### Maximum gap near the Fermi level and substitution energy of point defects in crystals that contain germanium

This table holds 11 point defects in crystals that contain germanium. For each one it gives the maximum gap near the Fermi level and substitution energy, as calculated with r2SCAN in GPAW 26.7.0.

| crystal | crystal structure | defect | max. gap near the Fermi level (eV) | substitution energy (eV) |
|---|---|---|---|---|
| MgZnGeO4 | Imma | Au-doped, cell of 28 atoms | 0.523 | 5.426 |
| Si3Ge3N8 | Imm2 | Bi-doped, cell of 28 atoms | 0.951 | 5.041 |
| Ge | diamond | Ta-doped, cell of 32 atoms | 0.354 | 3.212 |
| ZrHfGe2O8 | I-4 | Sb-doped, cell of 24 atoms | 2.493 | 2.875 |
| Mg2Ge | antifluorite | In-doped, cell of 48 atoms | 0.271 | 1.224 |
| ZnGeN2 | Pna2_1 | B-doped, cell of 32 atoms | 2.523 | 1.165 |
| Si5Ge6Sn | Pm | B-doped, cell of 24 atoms | 0.277 | 1.044 |
| SiGe | P3m1 | As-doped, cell of 24 atoms | 0.485 | 0.565 |
| Si7Ge | P-43m | Sn-doped, cell of 32 atoms | 0.563 | 0.539 |
| Ge2TeSe | R3m | Br-doped, cell of 28 atoms | 0.719 | 0.463 |
| Mg8SiGe3 | Pm-3m | P-doped, cell of 24 atoms | 0.272 | −0.398 |

Of all crystals here, B-doped ZnGeN2 has the largest maximum gap near the Fermi level. Its value is 2.523 eV. The smallest maximum gap near the Fermi level belongs to In-doped Mg2Ge, with 0.271 eV. In this table, the substitution energy and the maximum gap near the Fermi level show no clear relation.

The defect energies refer to neutral defects. Atoms that are added or removed come from or go to the pure elements.